The distance to the site's neighbours, substitution energy and density of states near the Fermi level shown for these 7 gallium-doped crystals that contain boron come from PBEsol calculations run in VASP 6.6.1.

| crystal | crystal structure | defect | mean distance to neighbours (Å) | substitution energy (eV) | DOS within 0.4 eV of the Fermi level (states/eV per atom) |
|---|---|---|---|---|---|
| Mo5SiB2 | I4/mcm | Ga-doped, cell of 32 atoms | 2.621 | 1.1 | 0.6 |
| Cr2AlB2 | Cmmm | Ga-doped, +1% biaxial strain in the (100) plane, cell of 25 atoms | 2.303 | 0.7 | 0.5 |
| MnCoB4 | Pmm2 | Ga-doped, cell of 24 atoms | 2.187 | 3.3 | 0.4 |
| AlMoB | Cmcm | Ga-doped, cell of 30 atoms | 2.335 | 0.3 | 0.2 |
| ReB2 | P6_3/mmc | Ga-doped, cell of 24 atoms | 2.017 | 3.4 | 0.2 |
| AlBSb2 | R3m | Ga-doped, cell of 28 atoms | 2.574 | -0.1 | 0.1 |
| HfB2 | P6/mmm | Ga-doped, cell of 24 atoms | 1.983 | 3.2 | 0.1 |

The distance to the site's neighbours mostly falls as the substitution energy rises across the table. Compared with Ga-doped AlMoB, Ga-doped Mo5SiB2 has the higher substitution energy (1.1 eV against 0.3 eV) and still the larger distance to the site's neighbours (2.621 Å against 2.335 Å). At 2.621 Å, the distance to the site's neighbours of Ga-doped Mo5SiB2 is the largest in the table. That of Ga-doped HfB2, at 1.983 Å, is the smallest.